### Volume per atom and density of crystals of space group Pmn2_1

The table below lists volume per atom and density for 16 crystals of space group Pmn2_1, calculated with LDA in Quantum ESPRESSO 7.5.

<table>
<tr><th>crystal</th><th>volume per atom (Å³)</th><th>density (g/cm³)</th></tr>
<tr><td>AlHO2</td><td>6.782</td><td>3.7</td></tr>
<tr><td>GaHO2</td><td>7.569</td><td>5.6</td></tr>
<tr><td>InHO2</td><td>9.513</td><td>6.5</td></tr>
<tr><td>NbVO4</td><td>10.466</td><td>5.5</td></tr>
<tr><td>TaVO4</td><td>10.521</td><td>7.8</td></tr>
<tr><td>GePbO4</td><td>11.363</td><td>8.4</td></tr>
<tr><td>Ni4SiGe3</td><td>12.437</td><td>8.0</td></tr>
<tr><td>NiPdSi2</td><td>12.961</td><td>7.1</td></tr>
<tr><td>YVAs4</td><td>17.843</td><td>6.8</td></tr>
<tr><td>IrSbS</td><td>18.656</td><td>10.3</td></tr>
<tr><td>In2PN</td><td>19.234</td><td>5.9</td></tr>
<tr><td>GaInAs2</td><td>24.607</td><td>5.6</td></tr>
<tr><td>Al2SbAs</td><td>25.219</td><td>4.1</td></tr>
<tr><td>Cd2SeS</td><td>25.541</td><td>5.5</td></tr>
<tr><td>Pb2SeS</td><td>26.196</td><td>8.3</td></tr>
<tr><td>GaInSb2</td><td>30.426</td><td>5.8</td></tr>
</table>

IrSbS has the highest density here, at 10.3 g/cm³, and AlHO2 the lowest, at 3.7 g/cm³. In this table I see no clear relation between density and volume per atom. To get the density in g/cm³, take the mean atomic mass in u, divide it by the volume per atom in Å³, and multiply by 1.6605.